### Calculated density and mean nearest-neighbour distance for crystals that contain cadmium

Here are 17 crystals that contain cadmium with their density and mean nearest-neighbour distance. The values come from PET-OMat-S+D3(BJ) calculations run in UPET 0.3.1. Mean atomic mass is listed for reference. It follows from the formula.

```
crystal      structure  density (g/cm³)  mean atomic mass (u)  mean nearest-neighbour distance (Å)
BaCdFeH6         F-43m            5.364                  34.6                                1.814
GaInCdO4           R3m            6.554                  51.6                                2.054
ZnCd3O4          P-43m            6.288                  58.3                                2.078
ZnCdSeS           P3m1            5.014                  72.2                                2.414
ZnCd5S6           P31m            4.696                  68.3                                2.452
Zn3CdTe2S2        P3m1            5.196                  78.5                                2.467
CdAg2SnS4        I-42m            4.944                  71.9                                2.468
Cd2HgS3         Cmc2_1            5.668                  86.9                                2.543
Cd4SeS3           P3m1            4.976                  78.1                                2.553
Cd4Se3S          P-43m            5.368                  89.8                                2.591
Mg3Cd3Te4S2         Pm            4.522                  82.1                                2.632
HgCdSe2            R3m            6.716                 117.7                                2.661
Zn3CdTe4         P-43m            5.716                 102.4                                2.667
Cd4TeSe3         P-43m            5.604                 101.8                                2.681
CdS          rock salt            6.008                  72.2                                2.713
MgCdTe2          I-42d            4.812                  98.0                                2.787
Ba2CdAs2        Cmc2_1            5.532                 107.4                                2.955
```

The largest mean nearest-neighbour distance belongs to Ba2CdAs2 (2.955 Å), the smallest to BaCdFeH6 (1.814 Å). Mean nearest-neighbour distance and mean atomic mass tend to move together here. The crystals with a larger mean nearest-neighbour distance mostly show a higher mean atomic mass. This does not hold for CdS and Cd4Se3S, though: the mean nearest-neighbour distance of CdS is larger (2.713 Å compared with 2.591 Å), yet its mean atomic mass is lower than that of Cd4Se3S (72.2 u compared with 89.8 u). Mg3Cd3Te4S2 and HgCdSe2 are close in mean nearest-neighbour distance, 2.632 Å against 2.661 Å. In mean atomic mass they sit well apart, 82.1 u against 117.7 u.